Below you will find 6 crystals that contain platinum. Their volume per atom, formation energy and density were calculated with PBEsol, and VASP was the program used. Keep in mind that the mean atomic mass needs no calculation of this kind, since the formula already fixes it.

```
crystal              mean atomic mass (u)  volume per atom (Å³)  formation energy (eV/atom)  density (g/cm³)
PtRuRe2Si2 (Pmn2_1)                 120.8                  13.6                     −0.2830           14.714
PtMo3 (Cu3Au type)                  120.7                  15.1                     −0.1117           13.261
Pt4Si3Ge (Pmn2_1)                   117.2                  15.2                     −0.6707           12.780
TiPt (P2_1/m)                       121.5                  15.1                     −0.9530           13.343
TiPt6Si2 (P-62m)                    141.6                  14.8                     −0.6241           15.899
ZrTaPt2Te8 (P2/m)                   140.3                  26.7                     −0.3515            8.717
```

The largest volume per atom belongs to ZrTaPt2Te8, at 26.7 Å³. At the other end sits PtRuRe2Si2, whose volume per atom of 13.6 Å³ is the smallest in the table. One trend stands out: when the density is higher, the volume per atom is in most cases smaller. Looking closely, TiPt6Si2 and PtRuRe2Si2 do not fit the pattern. The density is 15.899 g/cm³ for TiPt6Si2 and 14.714 g/cm³ for PtRuRe2Si2, while the volume per atom is 14.8 Å³ for TiPt6Si2 and 13.6 Å³ for PtRuRe2Si2, so the volume per atom of TiPt6Si2 is larger. TiPt6Si2 has the larger volume per atom, yet it is the denser of the two. The reason is that its atoms are heavier on average: 141.6 u against 120.8 u for PtRuRe2Si2. Density is mean atomic mass divided by volume per atom, so the heavier atoms of TiPt6Si2 more than make up for the extra room. Here is another way to group the data. Taking only the 3 crystals that contain silicon, the mean volume per atom is 14.5 Å³. All the others give 19.0 Å³.